This page collects calculated ionisation energy and electron affinity for 6 films with (010) faces. The calculations were carried out in Quantum ESPRESSO at the WC level. The crystal structures had been relaxed with r2SCAN before these calculations.

| crystal | crystal structure | film | ionisation energy (eV) | electron affinity (eV) |
|---|---|---|---|---|
| Mg2TaN3(010) | C2/m | 9.2 Å | 4.636 | 4.0 |
| Ga2InAs3(010) | Imm2 | 6.2 Å | 4.985 | 4.9 |
| Cd2HgTe2S(010) | Imm2 | 6.7 Å | 5.173 | 4.2 |
| OsP2(010) | Pnnm | 14.7 Å | 5.419 | 4.9 |
| Ta2O5(010) | Cmmm | 13.0 Å | 5.625 | 4.7 |
| ZnWO4(010) | P2/c | 11.4 Å | 7.221 | 4.2 |

In this table, ionisation energy and electron affinity do not appear to be related in any clear way.